# A table of change in volume per atom and distance to the site's neighbours for point defects in crystals that contain palladium

The change in volume per atom and distance to the site's neighbours of 14 point defects in crystals that contain palladium fill the table below. None of these numbers is measured. SevenNet computes them all with SevenNet-l3i5.

```
crystal	crystal structure	defect	change in volume (%)	mean distance to neighbours (Å)
NiPd2RuGe2	P-4m2	Fe-doped, cell of 24 atoms	-1.4	2.50
TiPdPt2Si4	Pm	12.5% Sb	3.8	2.78
LaPd2Sb2	P4/nmm	12.5% Li	0.3	2.74
NiPdGe	P4/nmm	Sn-doped, cell of 24 atoms	2.3	2.63
Fe6Co3Ni2Pd	Cmmm	8.33% Ru	0.5	2.56
NiAgAuPd	Cm	16.7% Cu	-1.0	2.77
Li2PdP2O7	Imma	F-doped, cell of 24 atoms	2.2	1.81
PdPtSi2	Pmn2_1	6.25% Sb	2.3	2.78
ZnPd6Pb	P4/mmm	Ag-doped, cell of 32 atoms	-1.1	2.85
FePd	R-3m	6.25% Mn	0.2	2.69
Sr2PdO3	Immm	F-doped, cell of 30 atoms	1.0	2.37
CoPdSO	R3m	N-doped, cell of 28 atoms	-0.7	1.96
CaPd3O4	Pm-3n	H-doped, cell of 32 atoms	-0.7	1.89
NbPdSi	Pnma	25% Ni	-2.6	2.38
```

- The largest distance to the site's neighbours belongs to Ag-doped ZnPd6Pb (2.85 Å) and the smallest to F-doped Li2PdP2O7 (1.81 Å).
- We find no obvious pattern linking the change in volume per atom to the distance to the site's neighbours across the table.
- The mean distance to the site's neighbours reaches 2.01 Å in the 4 crystals that contain oxygen and 2.67 Å in the remaining crystals.